For 12 zinc vacancies, the maximum gap near the Fermi level and maximum atomic spin moment below were calculated with PBE in GPAW 26.7.0.

```
crystal     crystal structure                                                                                 defect  max. gap near the Fermi level (eV)  max. spin moment of an atom (μB)
MgZn4O5                    Cm                                             Zn vacancy (site 3 of 4), cell of 29 atoms                                1.31                              0.18
MgZn3O4                 P-43m                                                           Zn vacancy, cell of 31 atoms                                1.44                              0.17
Zn2CdTe3                 P3m1                                             Zn vacancy (site 2 of 2), cell of 23 atoms                                0.87                              0.00
Zn2SiGeN4                  Pc                                             Zn vacancy (site 1 of 2), cell of 31 atoms                                2.19                              0.15
MgZnO2                   P3m1                                             Zn vacancy (site 2 of 3), cell of 35 atoms                                1.72                              0.24
MgZnF4                   Cmmm                    Zn vacancy, −2% biaxial strain in the (001) plane, cell of 23 atoms                                5.44                              0.30
MgZn2O3                  P3m1  Zn vacancy (site 2 of 2), +0.75% biaxial strain in the (0001) plane, cell of 23 atoms                                1.44                              0.27
Mg3ZnO4                 Pm-3m                                                           Zn vacancy, cell of 31 atoms                                2.97                              0.11
MgZn3Cd2O6               C222                                             Zn vacancy (site 2 of 2), cell of 23 atoms                                0.58                              0.25
KZnP                 P6_3/mmc                   Zn vacancy, −1% biaxial strain in the (0001) plane, cell of 23 atoms                                0.63                              0.00
MgZn5O6                  P31m                                             Zn vacancy (site 1 of 2), cell of 35 atoms                                1.31                              0.18
ZnSnN2                    R3m                                                           Zn vacancy, cell of 27 atoms                                0.20                              0.17
```

The mean maximum atomic spin moment is 0.21 μB among the 8 crystals that contain magnesium and 0.08 μB among the rest. No clear link between maximum gap near the Fermi level and maximum atomic spin moment appears in these data.